Calculated density of states near the Fermi level and elastic constant C44 for crystals of the Cu3Au type that contain aluminium

The table below lists the density of states near the Fermi level and elastic constant C44 of 6 crystals of the Cu3Au type that contain aluminium. All values were calculated with PBE in GPAW 26.7.0.

```
crystal,DOS within 0.2 eV of the Fermi level (states/eV per atom),C44 (GPa)
AlPt3,0.71,110.77
ScAl3,0.33,69.63
LuAl3,0.34,64.79
AlCu3,0.30,82.79
ZrAl3,0.46,73.32
Al3Ni,0.49,26.17
```

Comparing the elastic constant C44 with the density of states near the Fermi level does not show a clear pattern in this table. AlPt3 has the highest elastic constant C44 in the table (110.77 GPa), while the lowest elastic constant C44 belongs to Al3Ni (26.17 GPa).